## Calculated density and volume per atom for crystals with the antifluorite structure

For 6 crystals with the antifluorite structure I calculated the density and volume per atom with PBE in VASP. The results are in the table that follows.

\begin{tabular}{lrr}
\hline
crystal & density (g/cm³) & volume per atom (Å³) \\
\hline
Co2F & 6.08 & 12.5 \\
Pd2Pt & 12.15 & 18.6 \\
Zr2Si & 5.39 & 21.6 \\
Ag2Pd & 8.77 & 20.3 \\
Na2Sb & 2.76 & 33.6 \\
Sn2C & 6.50 & 21.2 \\
\hline
\end{tabular}

Of all entries, Na2Sb shows the largest volume per atom (33.6 Å³), while Co2F shows the smallest volume per atom (12.5 Å³). The data show an inverse link between density and volume per atom, although some crystals may not follow it. One exception is Ag2Pd: its density is higher than that of Co2F (8.77 g/cm³ against 6.08 g/cm³), yet its volume per atom is larger (20.3 Å³ against 12.5 Å³). I attribute the higher density of Ag2Pd to mean atomic mass alone. At 107.39 u against 45.62 u for Co2F, the heavier atoms more than offset the larger volume per atom.

I expect the PBE volumes to be slightly larger than measured ones, which makes the densities slightly too low.